## Formation energy and volume per atom of crystals that contain titanium

For 10 crystals that contain titanium, formation energy and volume per atom were calculated with r2SCAN in VASP and are tabulated below. The column of mean atomic mass follows directly from each formula.

| crystal | formation energy (eV/atom) | mean atomic mass (u) | volume per atom (Å³) |
|---|---|---|---|
| TiVSi2 (R-3m) | -0.22 | 38.74 | 15.40 |
| TiRe2 (P6_3/mmc) | -0.27 | 140.10 | 16.10 |
| TiSn3Te8 (R-3m) | -0.28 | 118.73 | 32.72 |
| TiNi2RuSi8 (P2/m) | -0.28 | 40.92 | 14.23 |
| TiMoSi4 (Amm2) | -0.29 | 42.69 | 14.15 |
| TiVC (P3m1) | -0.63 | 36.94 | 11.84 |
| Ti5NbC2N2 (C2) | -1.20 | 38.43 | 11.76 |
| TiO2 (fluorite) | -3.10 | 26.62 | 9.22 |
| SrTiAl2O6 (I-42m) | -3.13 | 28.54 | 9.89 |
| ZrTiAl4O10 (Amm2) | -3.38 | 25.44 | 10.64 |

TiSn3Te8 has the largest volume per atom (32.72 Å³), TiO2 the smallest (9.22 Å³). A larger volume per atom tends to go with a higher mean atomic mass. The trend does not hold for TiVSi2 and TiMoSi4: with a larger volume per atom (15.40 Å³ against 14.15 Å³), TiVSi2 has a lower mean atomic mass (38.74 u against 42.69 u). The mean volume per atom is 9.92 Å³ for the 3 crystals that contain oxygen and 16.60 Å³ for all others.